**Table of band gap and mean nearest-neighbour distance for films that contain oxygen**

This table gives band gap and mean nearest-neighbour distance for 14 films that contain oxygen. The values are not measured. They were calculated with r2SCAN, using the unnamed plane-wave code.

| crystal | crystal structure | film | band gap (eV) | mean nearest-neighbour distance (Å) |
|---|---|---|---|---|
| RbReO4(001) | I4_1/a | 16.2 Å | 4.7 | 1.93 |
| ThZrTiO6(010) | Cm | 7.8 Å | 3.7 | 1.95 |
| SiO2(10-11) | – | 14 Å, O at the surface | 2.8 | 1.59 |
| SrSnO3(001) | Pnma | 5.7 Å | 2.5 | 2.08 |
| Li3AlGa2O6(010) | Cm | 13.8 Å | 2.2 | 1.78 |
| Mg2ZnCdO4(11-20) | P3m1 | 8.3 Å | 1.9 | 1.95 |
| Si6SeO11(10-11) | – | 14 Å, Se at the surface | 1.7 | 1.66 |
| Si6SO11(10-11) | – | 14 Å, S at the surface | 1.6 | 1.63 |
| SnO2(101) | rutile | 8.0 Å | 1.3 | 2.02 |
| AmRbO2F2(11-20) | R-3m | 8.5 Å | 0.7 | 2.17 |
| RuO2(110) | rutile | 6.3 Å | 0.0 | 1.91 |
| Pt3O4(111) | Pm-3n | 4.8 Å | 0.0 | 1.94 |
| Ca2CuCl2O2(100) | I4/mmm | 5.7 Å | 0.0 | 2.30 |
| IrO2(101) | rutile | 5.2 Å | 0.0 | 1.91 |

Knowing the mean nearest-neighbour distance of a crystal in this table does not tell us much about its band gap. The mean nearest-neighbour distance is largest for Ca2CuCl2O2(100), at 2.30 Å, and smallest for SiO2(10-11), at 1.59 Å.